Calculations with PBE in VASP gave the band gap, ionisation energy and electron affinity of the 16 films that contain oxygen listed here. Structural relaxation had been carried out earlier with a different method, r2SCAN.

| crystal | crystal structure | film | band gap (eV) | ionisation energy (eV) | electron affinity (eV) |
|---|---|---|---|---|---|
| MgSb2O6(100) | P4_2/mnm | 9.4 Å | 1.86 | 8.2 | 6.3 |
| TiO2(110) | P4_2/mnm | 9.7 Å | 1.42 | 7.3 | 5.9 |
| GeO2(101) | rutile | 12.1 Å | 1.87 | 7.2 | 5.4 |
| Sc2O3(0001) | P-3m1 | 16.7 Å | 3.67 | 6.9 | 3.2 |
| NbVO5(010) | Cm | 9.2 Å | 1.69 | 6.7 | 5.0 |
| LaTaSiGeO8(100) | I-4m2 | 3.5 Å | 1.96 | 6.7 | 4.7 |
| KClO3(11-20) | R3m | 5.7 Å | 5.50 | 6.6 | 1.1 |
| Y2Si2O7(010) | P2_1/c | 16.2 Å | 4.24 | 6.4 | 2.2 |
| ScAlO3(11-20) | R3c | 5.1 Å | 3.56 | 6.4 | 2.8 |
| NaNO2(010) | Imm2 | 10.8 Å | 1.96 | 6.3 | 4.3 |
| Li3Al2GaO6(010) | C2/m | 8.5 Å | 3.46 | 6.0 | 2.6 |
| Nb2O5(010) | Pmmn | 6.4 Å | 1.93 | 5.8 | 3.9 |
| ZrHfO4(001) | P-42_1m | 12.9 Å | 3.58 | 5.7 | 2.1 |
| Ta2O5(010) | Pmmn | 13.0 Å | 1.06 | 5.6 | 4.5 |
| ZrSO(101) | P4/nmm | 9.3 Å | 1.40 | 5.4 | 4.0 |
| ZrO2(100) | P4_2/nmc | 9.0 Å | 3.02 | 5.1 | 2.1 |

The crystals with the larger band gap generally had the smaller electron affinity. The tendency did not hold for MgSb2O6(100) and Ta2O5(010). With a larger band gap (1.86 eV against 1.06 eV), MgSb2O6(100) nevertheless had the larger electron affinity of the two (6.3 eV against 4.5 eV). The band gap ranged from 1.06 eV for Ta2O5(010) to 5.50 eV for KClO3(11-20).